**Computed estimated Vickers hardness and lattice parameter a of crystals of space group I-4m2 that contain phosphorus**

The following table reports calculated values of the estimated Vickers hardness and lattice parameter a for 12 crystals of space group I-4m2 that contain phosphorus, obtained at the LDA level in CP2K 2026.2. Calculations such as these say nothing about whether all of the crystals can be made, and some remain purely hypothetical.

| crystal | estimated Vickers hardness (GPa) | a (Å) |
|---|---|---|
| Al3P2N | 8.9 | 3.61 |
| GaIn2Sb2P | 4.4 | 4.32 |
| In3As2P | 4.5 | 4.23 |
| AlIn2AsP2 | 5.3 | 4.07 |
| Al2InAs2P | 5.8 | 4.03 |
| AlGa2P3 | 8.1 | 3.83 |
| B3PN2 | 40.2 | 2.75 |
| Al2InSbP2 | 5.7 | 4.09 |
| Al2InAsP2 | 6.2 | 3.98 |
| AlIn2Sb2P | 4.4 | 4.33 |
| Al2GaAs2P | 6.9 | 3.94 |
| Al2BAs2P | 8.8 | 3.69 |

Those 9 crystals in the table that contain aluminium show a mean estimated Vickers hardness of 6.7 GPa, the rest one of 16.4 GPa. In most of these crystals a larger lattice parameter a is matched by a lower estimated Vickers hardness, although this holds as a tendency rather than a rule. A counterexample is provided by Al2InSbP2, whose lattice parameter a is larger than that of AlIn2AsP2 (4.09 Å against 4.07 Å) while its estimated Vickers hardness is higher (5.7 GPa against 5.3 GPa).